Each row is one of 8 films that contain lead, and the columns give its band gap, ionisation energy and electron affinity as calculated with LDA using CP2K. The structures themselves were relaxed with PBE, not with the method used for the values.

```
crystal	crystal structure	film	band gap (eV)	ionisation energy (eV)	electron affinity (eV)
TiSnPb2O6(010)	Amm2	16.0 Å	1.918	5.66	3.7
PbS(10-10)	P6_3mc	10.7 Å	0.639	5.20	4.6
SiPbC2(11-20)	P3m1	3.4 Å	0.709	5.17	4.5
Sn4PbSe5(100)	I4/mmm	4.3 Å	1.129	5.02	3.9
Pb2SeS(110)	P4mm	9.2 Å	0.826	4.92	4.1
Ge3SnPb2(100)	I-4m2	4.5 Å	0.415	4.59	4.2
Si3PbC4(11-20)	P3m1	8.1 Å	0.254	4.45	4.2
CaAl2SiPb(11-20)	P3m1	8.7 Å	0.235	3.91	3.7
```

The largest band gap in the table belongs to TiSnPb2O6(010) (1.918 eV), the smallest to CaAl2SiPb(11-20) (0.235 eV). Crystals with a higher ionisation energy mostly have a larger band gap as well. An exception is PbS(10-10): its ionisation energy is higher than that of Sn4PbSe5(100) (5.20 eV against 5.02 eV), yet its band gap is smaller (0.639 eV against 1.129 eV). Mean band gap: 1.154 eV for the 3 crystals that contain tin, 0.533 eV for all others.